## Density of states near the Fermi level and basal-plane product of resistivity and mean free path of crystals of four elements: calculated values

This exercise uses calculated data for 8 crystals of four elements. The table gives density of states near the Fermi level and basal-plane product of resistivity and mean free path, obtained with PBEsol in GPAW 26.7.0. The calculations do not produce the mean atomic mass. That value is fixed by the composition of each crystal.

\begin{tabular}{lrrrr}
\hline
crystal & structure & DOS within 0.2 eV of the Fermi level (states/eV per atom) & basal-plane product of resistivity and mean free path (×10⁻¹⁶ Ω m²) & mean atomic mass (u) \\
\hline
TaAlCoIr & P4mm & 0.61 & 9.0 & 114.77 \\
InAuPdGe & P3m1 & 0.40 & 9.5 & 122.71 \\
NiAuPdSn & P3m1 & 0.51 & 11.3 & 120.20 \\
NbMoSiC & P3m1 & 0.70 & 12.4 & 57.24 \\
TaVMoP3 & P-6 & 0.48 & 15.0 & 70.13 \\
TaWSi2Ge2 & P4mm & 0.24 & 16.3 & 94.37 \\
TaMoCN & P3m1 & 0.27 & 22.2 & 75.73 \\
ZrHfSiGe & P4/mmm & 0.25 & 35.5 & 92.61 \\
\hline
\end{tabular}

Next we compare the basal-plane product of resistivity and mean free path with the density of states near the Fermi level. Crystals with a larger basal-plane product of resistivity and mean free path mostly have a lower density of states near the Fermi level. An example against the trend is NbMoSiC compared with InAuPdGe. With 12.4 ×10⁻¹⁶ Ω m² against 9.5 ×10⁻¹⁶ Ω m², NbMoSiC has the larger basal-plane product of resistivity and mean free path. Its density of states near the Fermi level, however, is higher: 0.70 states/eV per atom against 0.40 states/eV per atom. Consider only the 3 crystals that contain silicon. Their mean basal-plane product of resistivity and mean free path comes to 21.4 ×10⁻¹⁶ Ω m². The remaining crystals give a mean of 13.4 ×10⁻¹⁶ Ω m². The basal-plane product of resistivity and mean free path ranges from 9.0 ×10⁻¹⁶ Ω m² for TaAlCoIr to 35.5 ×10⁻¹⁶ Ω m² for ZrHfSiGe. So ZrHfSiGe has the largest value, and TaAlCoIr has the smallest.